**Computed values: change in volume per atom, substitution energy, distance to the site's neighbours and maximum atomic spin moment of point defects in crystals that contain aluminium**

Here are 10 point defects in crystals that contain aluminium. For each one the table gives the change in volume per atom, substitution energy, distance to the site's neighbours and maximum atomic spin moment. These are calculated values, from PBE runs in VASP 6.6.1.

\begin{tabular}{lrrrrrr}
\hline
crystal & crystal structure & defect & change in volume (\%) & substitution energy (eV) & mean distance to neighbours (Å) & max. spin moment of an atom (μB) \\
\hline
Al2Ir & P4/mmm & Fe-doped, cell of 24 atoms & -0.471 & 0.93 & 2.73 & 2.7 \\
TaNbAl6 & P4/mmm & Fe-doped, cell of 32 atoms & -0.279 & 0.96 & 2.80 & 2.7 \\
Al4CuPt & I422 & Fe-doped, cell of 24 atoms & -1.077 & 1.03 & 2.95 & 2.6 \\
Sc2AlInO6 & R3 & Sn-doped, cell of 40 atoms & 0.877 & 1.49 & 2.29 & 0.3 \\
Al2GaInP4 & P-42m & Pb-doped, cell of 32 atoms & 1.271 & 1.75 & 2.69 & 0.1 \\
Al4As3P & P-43m & Pb-doped, cell of 32 atoms & 2.667 & 2.16 & 2.77 & 0.1 \\
ZnAl2Se4 & I-4 & Ge-doped, cell of 35 atoms & 0.803 & 2.34 & 2.57 & 0.2 \\
AlGa3O6 & Cm & N-doped, cell of 30 atoms & 0.678 & 4.29 & 1.90 & 0.6 \\
Al2Ga2SiO8 & Cm & Zn-doped, cell of 26 atoms & 2.823 & 5.90 & 2.09 & 0.2 \\
MgAlGaO4 & Imma & Sb-doped, cell of 28 atoms & 5.179 & 7.05 & 2.21 & 0.3 \\
\hline
\end{tabular}

On the whole, a crystal with a larger change in volume per atom also has a higher substitution energy. This is a tendency, not a law. Pb-doped Al2GaInP4 is an exception. Its change in volume per atom is larger than that of N-doped AlGa3O6 (1.271 % against 0.678 %). Yet its substitution energy is lower: 1.75 eV against 4.29 eV. The largest change in volume per atom belongs to Sb-doped MgAlGaO4, with 5.179 %. The smallest change in volume per atom belongs to Fe-doped Al4CuPt, with -1.077 %.

The defect energies are for neutral defects. Atoms added or removed come from, or go to, the pure elements.